# Calculated mean nearest-neighbour distance, band gap and net spin moment per atom for crystals that contain fluorine

So what's in the table: 19 crystals that contain fluorine, with mean nearest-neighbour distance, band gap and net spin moment per atom for each, worked out using PBEsol in GPAW 26.7.0.

| crystal | structure | mean nearest-neighbour distance (Å) | band gap (eV) | net moment per atom (μB) |
|---|---|---|---|---|
| Cs2MnF6 | Fm-3m | 2.12 | 2.538 | 0.33 |
| K2MnF6 | Fm-3m | 2.06 | 2.522 | 0.33 |
| K3CrF6 | Fm-3m | 2.20 | 2.406 | 0.30 |
| K4Mg3NiF12 | Im-3m | 2.16 | 1.768 | 0.10 |
| Li4FeF7 | F-43m | 1.87 | 1.677 | 0.42 |
| K3FeF6 | Fm-3m | 2.23 | 1.484 | 0.50 |
| KVF3 | cubic perovskite | 2.23 | 0.546 | 0.60 |
| Mg4Zn2CoNiF16 | P-1 | 2.00 | 0.517 | 0.21 |
| CoNiF4 | P2_1/c | 1.99 | 0.383 | 0.00 |
| CoF2 | P4_2/mnm | 1.99 | 0.189 | 0.00 |
| K2IrF6 | P-3m1 | 2.13 | 0.000 | 0.11 |
| CrAlF5 | Immm | 1.83 | 0.000 | 0.57 |
| CuF2 | P4_2/mnm | 2.01 | 0.000 | 0.33 |
| K2CoF4 | I4/mmm | 2.18 | 0.000 | 0.43 |
| Na3CeF6 | Fm-3m | 2.40 | 0.000 | 0.08 |
| Na3CoF6 | Fm-3m | 2.13 | 0.000 | 0.40 |
| Mn3CuF8 | P-42m | 2.06 | 0.000 | 0.35 |
| K3CoF6 | Fm-3m | 2.21 | 0.000 | 0.40 |
| Cs2CuF4 | I4/mmm | 2.29 | 0.000 | 0.14 |

CoF2 and CuF2 show that matching mean nearest-neighbour distance doesn't mean matching net spin moment per atom: 1.99 Å and 2.01 Å for mean nearest-neighbour distance, but 0.00 μB and 0.33 μB for net spin moment per atom. As far as this table goes, mean nearest-neighbour distance and net spin moment per atom look unrelated. Of the crystals listed, 3 contain nickel. Their net spin moment per atom averages 0.10 μB, against 0.33 μB for the remaining ones.